### Calculated maximum shift of a host atom and defect formation energy of nitrogen interstitials in crystals that contain nitrogen

The table lists 12 nitrogen interstitials in crystals that contain nitrogen with their maximum shift of a host atom and defect formation energy, calculated with PET-OMat-S in UPET.

| crystal | crystal structure | defect | max. shift of a host atom (Å) | defect formation energy (eV) |
|---|---|---|---|---|
| Zr3TiN2 | Amm2 | N interstitial, cell of 25 atoms | 0.2 | −2.73 |
| Sc3Al2InN6 | P4mm | N interstitial, cell of 49 atoms | 0.2 | 5.72 |
| Zr2HfN3 | P-3m1 | N interstitial, cell of 25 atoms | 0.3 | 2.95 |
| Zr5HfN6 | C2/m | N interstitial, cell of 25 atoms | 0.3 | 2.96 |
| Si3Ge3N8 | Imm2 | N interstitial, cell of 29 atoms | 0.5 | 4.40 |
| Si5GeN8 | R-3m | N interstitial, cell of 29 atoms | 0.5 | 5.20 |
| V6WN7 | R-3 | N interstitial, cell of 29 atoms | 0.6 | 4.08 |
| YSc2N3 | P-3m1 | N interstitial, cell of 25 atoms | 0.6 | 3.09 |
| YSc4N5 | R-3m | N interstitial, cell of 31 atoms | 0.6 | 3.01 |
| ZrTiN2 | R-3m | N interstitial, cell of 29 atoms | 0.6 | 3.58 |
| TiN | I4/mmm | N interstitial, −1% biaxial strain in the (001) plane, cell of 33 atoms | 0.6 | 4.79 |
| ScAlGaN3 | P3m1 | N interstitial, cell of 37 atoms | 0.8 | 2.52 |

In this set, the defect formation energy and the maximum shift of a host atom appear unrelated. The N interstitial in Zr5HfN6 (defect formation energy 2.96 eV, maximum shift of a host atom 0.3 Å) and the N interstitial in YSc4N5 (defect formation energy 3.01 eV, maximum shift of a host atom 0.6 Å) match in the one property but not in the other.

Neutral defects are assumed throughout. The energies are referred to exchange of atoms with the pure elements.